# Computed density, mean nearest-neighbour distance and minimum direct gap of crystals that contain silicon

The density, mean nearest-neighbour distance and minimum direct gap of 13 crystals that contain silicon were calculated with PBE in Quantum ESPRESSO and are listed below.

```
crystal,structure,density (g/cm³),mean nearest-neighbour distance (Å),minimum direct gap (eV)
Mg6SiGe2,Immm,2.7,2.763,0.4
Si7Ge,I-42m,2.7,2.373,0.7
MgSiP2,Pna2_1,2.2,2.327,1.9
Ca3SiO5,R3m,3.0,1.969,3.3
CdSiO3,R-3c,6.6,1.920,2.4
Mg4HfSiO8,C2/m,4.6,1.915,3.5
Ag6WSiO8,R3,6.4,1.905,0.8
ZrZn4Si2GeN8,P1,5.3,1.867,2.8
SiGe3Sn2N8,Pm,5.2,1.852,1.2
ZrSiGe2O6,Amm2,4.5,1.822,3.2
HfSi2O6,C2/c,4.7,1.674,5.6
SiGeO4,Pc,2.9,1.674,4.1
HfSi3O8,P-4,2.9,1.652,5.0
```

The largest minimum direct gap belongs to HfSi2O6, at 5.6 eV. The smallest belongs to Mg6SiGe2, at 0.4 eV. Minimum direct gap and mean nearest-neighbour distance mostly run opposite: a larger minimum direct gap usually means a smaller mean nearest-neighbour distance.

Counterexample: Ca3SiO5 and SiGe3Sn2N8. Minimum direct gap: 3.3 eV and 1.2 eV. Mean nearest-neighbour distance: 1.969 Å and 1.852 Å. So Ca3SiO5 has the larger minimum direct gap and yet the larger mean nearest-neighbour distance. Average minimum direct gap of the 3 crystals that contain hafnium: 4.7 eV. Of the others: 2.1 eV.